Sheets that contain chlorine: maximum atomic spin moment and mean nearest-neighbour distance

Below are LDA results for 7 sheets that contain chlorine. The calculations were run in VASP 6.6.1 and give the maximum atomic spin moment and mean nearest-neighbour distance of each crystal.

| crystal | max. spin moment of an atom (μB) | mean nearest-neighbour distance (Å) |
|---|---|---|
| TiCrCl6 | 2.9 | 2.326 |
| NiSnCl2O2 | 1.5 | 2.149 |
| CoCl2 | 2.4 | 2.352 |
| FeCl2 | 3.4 | 2.394 |
| NiCl2 | 1.4 | 2.324 |
| ZrVP2Cl2 | 0.7 | 2.401 |
| CrCl3 | 2.8 | 2.296 |

The data give no sign of a systematic connection between mean nearest-neighbour distance and maximum atomic spin moment.